Change in volume per atom and distance to the site's neighbours for a set of point defects in crystals that contain hafnium

This table gives calculated values of the change in volume per atom and distance to the site's neighbours for 13 point defects in crystals that contain hafnium. All values come from LAK calculations run in VASP.

```
crystal,crystal structure,defect,change in volume (%),mean distance to neighbours (Å)
HfTiN2,P4/mmm,"Se-doped, cell of 32 atoms",4.7,2.504
HfTi4N5,C2/m,"S-doped, cell of 30 atoms",3.8,2.397
Zr5HfN6,P-6m2,16.7% B,3.5,2.344
ZrHf3N4,Pm-3m,25% C,1.9,2.297
Hf2Ag,I4/mmm,25% Sc,1.1,3.135
Zr2Hf3N5,R-3m,20% O,0.5,2.345
Hf2Ti3N5,C2/m,25% Zr,0.5,2.251
ZrHf2C2N,P3m1,"25% Sn, +2.4% biaxial strain in the (0001) plane",0.2,2.380
HfTi5N6,P2/m,10% W,0.2,2.186
Zr2Hf5N7,Immm,14.3% O,0.2,2.337
Zr2HfTiN4,R3m,12.5% Ta,-0.9,2.228
Hf2TiC3,Immm,16.7% N,-1.1,2.287
Hf2TiN3,Immm,25% Ta,-1.3,2.240
```

In most cases, the crystals whose distance to the site's neighbours is larger are also those whose change in volume per atom is larger. One exception is ZrHf2C2N with 25% Sn, whose distance to the site's neighbours of 2.380 Å is larger than the 2.297 Å of ZrHf3N4 with 25% C, whilst its change in volume per atom, 0.2 %, is smaller than 1.9 %. Of all crystals in the table, Se-doped HfTiN2 has the largest change in volume per atom (4.7 %), and Hf2TiN3 with 25% Ta has the smallest change in volume per atom (-1.3 %). A close distance to the site's neighbours does not mean a close change in volume per atom. For Zr5HfN6 with 16.7% B, the distance to the site's neighbours is 2.344 Å and the change in volume per atom 3.5 %, for Zr2Hf3N5 with 20% O the distance to the site's neighbours is 2.345 Å and the change in volume per atom 0.5 %.